The following table collects band gaps for 8 crystals that contain hydrogen. These are calculated values, obtained with DD-r2SCANH using the unnamed code. These calculations start from structures that had been relaxed with r2SCAN+D3(BJ), not with the method used for the values themselves. The mean atomic mass in the table is not a result of the calculations. It follows directly from the formula.

```
crystal             mean atomic mass (u)  band gap (eV)
ZnH6C2 (P2_1/c)                    10.61            7.2
SnH9C3I (P2_1/m)                   20.77            6.6
H9C12S2NO (P2_1/c)                  9.89            4.6
H10C15O2 (P-1)                      8.23            3.5
H2C7S6 (P-1)                       18.56            2.7
H10C14SNO (P2_1/c)                  8.90            2.6
H11C19 (P2_1/c)                     7.98            2.4
H2Se6C7 (P-1)                      37.33            2.2
```

In this table the band gap and the mean atomic mass show no clear relation to each other. The band gap of ZnH6C2, 7.2 eV, is the largest in the table, while that of H2Se6C7, 2.2 eV, is the smallest.